The following table collects formation energy and band gap for 12 crystals that contain selenium. These are calculated values, obtained with r2SCAN using GPAW 26.7.0. The mean atomic mass follows from the formula alone, so it is not among the calculated results.

| crystal | structure | mean atomic mass (u) | formation energy (eV/atom) | band gap (eV) |
|---|---|---|---|---|
| Ba3CaRu2Se9 | P-3m1 | 91 | −1.101 | 0.00 |
| Cd3Te2Se | C2/m | 112 | −0.460 | 0.00 |
| Cd3Te2Se | C222 | 112 | −0.519 | 0.38 |
| Cd3TeSe2 | P6_3mc | 104 | −0.674 | 0.60 |
| Mg4TeSe3 | P3m1 | 58 | −1.352 | 2.33 |
| Cd4HgTeSe4 | Cm | 109 | −0.615 | 0.51 |
| CuAgHgSnSe4 | Ama2 | 101 | −0.261 | 0.00 |
| Cd4HgTe3Se2 | Imm2 | 119 | −0.549 | 0.63 |
| ZrTi3Se8 | P-4m2 | 72 | −1.169 | 0.00 |
| CdAg2SnSe4 | Aem2 | 95 | −0.336 | 0.00 |
| ZrSe2 | P4_2/nmc | 83 | −1.298 | 0.76 |
| Mn2TeSe | P4/mmm | 79 | −0.642 | 0.72 |

- The formation energy ranges from −1.352 eV/atom for Mg4TeSe3 to −0.261 eV/atom for CuAgHgSnSe4.
- If we compare the mean atomic mass with the formation energy, we see a general tendency for a higher mean atomic mass to come with a higher formation energy.
- Cd4HgTe3Se2 and CuAgHgSnSe4 are one example that goes against this tendency. Cd4HgTe3Se2 has the higher mean atomic mass (119 u against 101 u), but its formation energy is lower: −0.549 eV/atom against −0.261 eV/atom.
- Among the crystals, 6 contain cadmium. Their mean formation energy is −0.526 eV/atom, against −0.971 eV/atom for the other crystals.

Calculations of this kind do not tell us whether all of these crystals can actually be made, and some of them exist only on paper.